The table lists the band gap and volume per atom of 6 crystals of three elements, calculated with r2SCAN+D4 in the unnamed code. The mean atomic mass depends only on the formula and is therefore not a calculated result.

```
crystal   structure  band gap (eV)  volume per atom (Å³)  mean atomic mass (u)
Ga8Se5S3       P3m1          1.548                  23.5                  65.6
H4C8N           P-1          1.547                  10.2                   8.8
Ga2SbAs          Cm          0.209                  25.4                  84.0
In4BiAs3      P-43m          0.000                  30.5                 111.6
In2BiAs       P-4m2          0.000                  32.9                 128.4
In4Bi3As      P-43m          0.000                  35.4                 145.1
```

Of all crystals in the table, In4Bi3As has the largest volume per atom, at 35.4 Å³. H4C8N has the smallest, at 10.2 Å³. The sequence of the crystals by volume per atom matches their sequence by mean atomic mass exactly.